**Bulk modulus and volume per atom for crystals that contain cadmium: calculated values**

For 12 crystals that contain cadmium, we calculated bulk modulus and volume per atom with r2SCAN+rVV10 as implemented in the unnamed plane-wave code, and the results are collected below. Unlike the other columns, the mean atomic mass needs no calculation, since the formula fixes it.

| crystal | structure | bulk modulus (GPa) | mean atomic mass (u) | volume per atom (Å³) |
|---|---|---|---|---|
| CdI2 | CdI2 type | 19 | 122 | 35.9 |
| CdI2 | P3m1 | 19 | 122 | 35.9 |
| CdI2 | P6_3mc | 19 | 122 | 35.9 |
| Cd2TeSe | P3m1 | 47 | 108 | 31.4 |
| Cd2AsI | P3m1 | 29 | 107 | 33.0 |
| CdSn2Se2S | P3m1 | 60 | 90 | 24.6 |
| Cd2SeS | P4/mmm | 80 | 84 | 21.3 |
| MgZnCd2S2O2 | Amm2 | 80 | 51 | 18.7 |
| Cr2CdS4 | spinel | 93 | 49 | 19.2 |
| CrAlCdS4 | Imma | 92 | 46 | 19.3 |
| CrAl3Cd2S8 | R-3m | 91 | 44 | 19.3 |
| Al2CdS4 | spinel | 91 | 42 | 19.3 |

If you compare crystals two at a time, the one with the higher bulk modulus mostly has the lower mean atomic mass. The tendency does not hold for Cr2CdS4 compared with Al2CdS4. Although the bulk modulus of Cr2CdS4 is higher, at 93 GPa against 91 GPa, its mean atomic mass of 49 u is higher than the 42 u of Al2CdS4.

A word of caution: some of these crystals exist only on paper. Calculations of this kind don't show whether all of them can be made.